Calculated density of states near the Fermi level and net spin moment per atom for films with (001) faces that contain iron

For 12 films with (001) faces that contain iron, the density of states near the Fermi level and net spin moment per atom were calculated with PBEsol using FLEUR MaX-R8.1. The results are collected in the following table. Prior to these calculations, the structures had been relaxed with PBE.

```
crystal	crystal structure	film	DOS within 0.2 eV of the Fermi level (states/eV per atom)	net moment per atom (μB)
FeB(001)	Cmcm	10.3 Å	0.775	0.7
FeWMo(001)	–	13 Å, W at the surface	0.875	0.7
FeMo2(001)	–	13 Å, Mo at the surface	0.906	0.7
Fe2Ni(001)	I4/mmm	16.6 Å	0.915	2.0
Fe2Ni2Pt(001)	–	13 Å, Pt at the surface	0.951	1.5
Fe5Co2(001)	–	10 Å, Co at the surface	0.999	2.3
Fe5Ru2(001)	–	10 Å, Ru at the surface	1.005	1.8
Fe3Co2(001)	–	7 Å, Co at the surface	1.021	2.3
Mn2Fe5(001)	–	10 Å, Mn at the surface	1.059	2.5
Mn2Fe3(001)	–	7 Å, Mn at the surface	1.069	2.5
Fe(001)	–	7 Å, Fe at the surface	1.121	2.7
FeRh2(001)	–	12 Å, Fe at the surface	1.549	1.1
```

In general, the density of states near the Fermi level is higher where the net spin moment per atom is larger. A counterexample is provided by Fe5Co2(001) and FeRh2(001). The former has the larger net spin moment per atom, 2.3 μB as opposed to 1.1 μB, but the lower density of states near the Fermi level, 0.999 states/eV per atom as opposed to 1.549 states/eV per atom. The density of states near the Fermi level ranges from 0.775 states/eV per atom for FeB(001) to 1.549 states/eV per atom for FeRh2(001).